Computed maximum atomic spin moment and gap between filled and empty levels for point defects in crystals that contain sulfur

The entries in the table are the maximum atomic spin moment and gap between filled and empty levels of 8 point defects in crystals that contain sulfur, computed with r2SCAN in the unnamed plane-wave code. Before these calculations, the structures were relaxed with a different method, PBE.

```
crystal,crystal structure,defect,max. spin moment of an atom (μB),gap between filled and empty levels (eV)
Ga2Te2S,Cc,"Ga vacancy (next to 1 S and 3 Te), cell of 39 atoms",0.15,0.04
Al2S3,Cc,"Cl-doped, cell of 30 atoms",0.24,0.81
Mg4Te3S,P3m1,"H interstitial, cell of 33 atoms",0.36,1.03
NbAu3Se3S,R3m,"W-doped, cell of 32 atoms",0.46,0.00
Ca2CdHgS4,P3m1,6.25% P,0.46,0.62
MgCd2Te2S,I-4m2,"Te-on-Cd antisite, cell of 30 atoms",0.51,0.41
MgZnCd2S2O2,Amm2,"N-doped, cell of 32 atoms",0.53,0.11
MnCd2S3,P3m1,"Se-doped, cell of 24 atoms",4.32,0.93
```

Of the crystals listed, the H interstitial in Mg4Te3S has the largest gap between filled and empty levels, 1.03 eV, and W-doped NbAu3Se3S the smallest, 0.00 eV. For these crystals, the maximum atomic spin moment and the gap between filled and empty levels appear to be unrelated.